Calculated values of the density, mean nearest-neighbour distance and band gap are reported for 20 crystals of space group Pmc2_1. CP2K was used throughout, with rev-vdW-DF2 as the method.

\begin{tabular}{lrrr}
\hline
crystal & density (g/cm³) & mean nearest-neighbour distance (Å) & band gap (eV) \\
\hline
ZrSiO4 & 2.902 & 1.760 & 4.38 \\
WMoO6 & 6.152 & 1.785 & 1.14 \\
LiTeH & 3.286 & 2.066 & 1.89 \\
TaNbCu2S6 & 5.042 & 2.297 & 0.26 \\
Ni2SiGe & 6.980 & 2.310 & 0.00 \\
TaNbAg2S6 & 5.108 & 2.394 & 0.34 \\
Li2TaNbS6 & 4.026 & 2.410 & 0.46 \\
VPt2Si3 & 10.046 & 2.442 & 0.00 \\
PdPtSi2 & 9.755 & 2.446 & 0.00 \\
Pt2MoSi3 & 10.588 & 2.448 & 0.00 \\
Pt2SiGe & 12.558 & 2.451 & 0.00 \\
NbPt2Si3 & 10.135 & 2.467 & 0.00 \\
GeSnS2 & 4.500 & 2.524 & 1.02 \\
WMoTe3S & 7.750 & 2.595 & 0.67 \\
Ge2TeSe & 5.474 & 2.657 & 0.50 \\
Sn2SeS & 5.280 & 2.726 & 0.77 \\
Sn2TeSe & 5.850 & 2.868 & 0.51 \\
GeSnTe2 & 5.870 & 2.871 & 0.23 \\
Pb2TeSe & 7.650 & 3.069 & 0.47 \\
Cs2Sn2Br5Cl & 4.260 & 3.073 & 2.47 \\
\hline
\end{tabular}

Crystals with a higher density tend to have a smaller band gap. An exception is found for WMoO6 and Li2TaNbS6. The density of WMoO6 is higher (6.152 g/cm³ against 4.026 g/cm³), yet its band gap is larger (1.14 eV against 0.46 eV). The density rises consistently along the series Ge2TeSe 5.474 g/cm³, Sn2TeSe 5.850 g/cm³, Pb2TeSe 7.650 g/cm³, in which one element is exchanged for the one below it in the same group. The mean density amounts to 10.616 g/cm³ for the 5 crystals that contain platinum and to 5.342 g/cm³ for the others. Of all entries, Pt2SiGe shows the highest density (12.558 g/cm³) and ZrSiO4 the lowest (2.902 g/cm³).